### Crystals that contain vanadium: band gap and net spin moment per atom

Calculations with HISS in the unnamed code were carried out for 8 crystals that contain vanadium. The table lists the resulting band gap and net spin moment per atom. The mean atomic mass listed was obtained from the formula of each crystal.

```
crystal	structure	band gap (eV)	net moment per atom (μB)	mean atomic mass (u)
HfVSn2O8	Immm	4.07	0.083	50
VSnO4	Cmmm	4.04	0.167	39
ZrVO4	Pc	3.81	0.167	34
ZrTiV2O8	P1	3.49	0.167	31
V3Al	Pm-3n	0.00	0.590	45
V6AlSn	Pm-3	0.00	0.357	56
VSnO2	R-3m	0.00	0.495	50
VPbO2	R-3m	0.00	0.494	73
```

In most cases, the crystals with the larger band gap showed the smaller net spin moment per atom.